# Crystals of space group P-4m2 that contain oxygen: maximum zone-centre phonon frequency without LO shift and minimum optical phonon frequency

Below are 17 crystals of space group P-4m2 that contain oxygen with their maximum zone-centre phonon frequency without LO shift and minimum optical phonon frequency. Each value was calculated in UPET with PET-OMat-S.

```
crystal        max. phonon at Γ, no LO shift (cm⁻¹)  min. optical phonon at Γ (cm⁻¹)
BiSbO4                                          540                          -188.26
Mg3CdO4                                         602                            87.76
ZrHfO4                                          640                            72.95
ZrV3O8                                          644                          -278.39
ZrVO4                                           645                           -85.73
Hf3WO8                                          657                            54.10
LuTaO4                                          658                          -145.31
ScTaO4                                          661                          -118.69
Ta2GeSnO8                                       666                          -153.41
Ta2NbSiO8                                       672                          -199.26
Ta2MoSiO8                                       690                          -171.43
Zr2HfSiO8                                       710                          -214.34
Al2CO                                           786                           299.87
Hf4TiSi2GeO16                                   997                            74.71
W2SiGeO8                                       1046                          -120.75
Hf2SiGeO8                                      1064                           -32.04
SiGeSn2O8                                      1076                          -146.49
```

The minimum optical phonon frequency is highest for Al2CO and lowest for ZrV3O8. The values are 299.87 cm⁻¹ and -278.39 cm⁻¹. Knowing the minimum optical phonon frequency of a crystal here does not help predict its maximum zone-centre phonon frequency without LO shift. A similar minimum optical phonon frequency does not mean a similar maximum zone-centre phonon frequency without LO shift. ScTaO4 and W2SiGeO8 have -118.69 cm⁻¹ and -120.75 cm⁻¹, but 661 cm⁻¹ and 1046 cm⁻¹.

In the phonon table, imaginary frequencies have a minus sign. Any structure with such a frequency is not stable in this form.